Calculations with r2SCAN in VASP provided the formation energies for the 10 crystals of three elements in the following table. Unlike the other columns, the mean atomic mass follows from the formula alone and was not calculated.

\begin{tabular}{lrrr}
\hline
crystal & structure & formation energy (eV/atom) & mean atomic mass (u) \\
\hline
TiTaAg2 & P-6m2 & 0.2773 & 111.1 \\
Mg2GaTl & F-43m & 0.1084 & 80.7 \\
Ag3Au3Sn2 & R-3m & 0.0292 & 144.0 \\
Zn2HgTe3 & I2\_12\_12\_1 & -0.2983 & 119.0 \\
Ti2Al5Ru & P4/mmm & -0.3878 & 41.5 \\
Zr2SiC & Pmc2\_1 & -0.5184 & 55.6 \\
TiMo2N3 & P-6m2 & -0.9475 & 47.0 \\
GaAlN2 & Cm & -1.1796 & 31.2 \\
ZrNb2N3 & I4/mmm & -1.4422 & 53.2 \\
Cs2CoF6 & Fm-3m & -2.5124 & 48.7 \\
\hline
\end{tabular}

Among these crystals, the highest formation energy belongs to TiTaAg2, at 0.2773 eV/atom, and the lowest to Cs2CoF6, at −2.5124 eV/atom. Crystals with a higher formation energy mostly have a higher mean atomic mass as well. This does not hold for Ti2Al5Ru and ZrNb2N3. The formation energy of Ti2Al5Ru is higher (−0.3878 eV/atom against −1.4422 eV/atom), while its mean atomic mass is lower (41.5 u against 53.2 u).